Table of density, Young's modulus and density of states near the Fermi level for elemental crystals

The table below lists density, Young's modulus and density of states near the Fermi level for 15 elemental crystals. All values were calculated with LDA in CP2K 2026.2.

| crystal | density (g/cm³) | Young's modulus (GPa) | DOS within 0.2 eV of the Fermi level (states/eV per atom) |
|---|---|---|---|
| V (bcc) | 6.747 | 73.8 | 1.7 |
| Mn (fcc) | 9.050 | 385.0 | 1.4 |
| K (bcc) | 0.967 | 3.8 | 0.7 |
| Mo (bcc) | 10.548 | 338.9 | 0.6 |
| As (bcc) | 6.969 | 89.1 | 0.5 |
| Se (Pbam) | 6.102 | 52.6 | 0.5 |
| Sn (I4_1/amd) | 7.572 | 64.3 | 0.4 |
| Na (bcc) | 1.096 | 8.7 | 0.4 |
| Si (Pm-3m) | 2.993 | 83.1 | 0.4 |
| As (Pm-3m) | 6.502 | 112.7 | 0.4 |
| Al (hcp) | 2.838 | 55.2 | 0.4 |
| Cu (fcc) | 9.495 | 166.1 | 0.3 |
| Ag (P6_3/mmc) | 10.970 | 103.4 | 0.3 |
| As (Cmce) | 5.911 | 49.4 | 0.1 |
| Sn (P6_3/mmc) | 5.986 | 69.5 | 0.0 |

Crystals with a higher Young's modulus mostly have a higher density as well. It is a tendency, not a strict rule. Mn is one case that doesn't fit. Its Young's modulus of 385.0 GPa is higher than the 103.4 GPa of Ag. Its density of 9.050 g/cm³ is lower than the 10.970 g/cm³ of Ag.

Si and Se form a further exception. Si has 83.1 GPa for its Young's modulus and Se has 52.6 GPa, so the Young's modulus of Si is higher. Even so, Si has a density of 2.993 g/cm³, which is lower than the 6.102 g/cm³ of Se. Mn has the highest Young's modulus in the table, at 385.0 GPa. K has the lowest, at 3.8 GPa.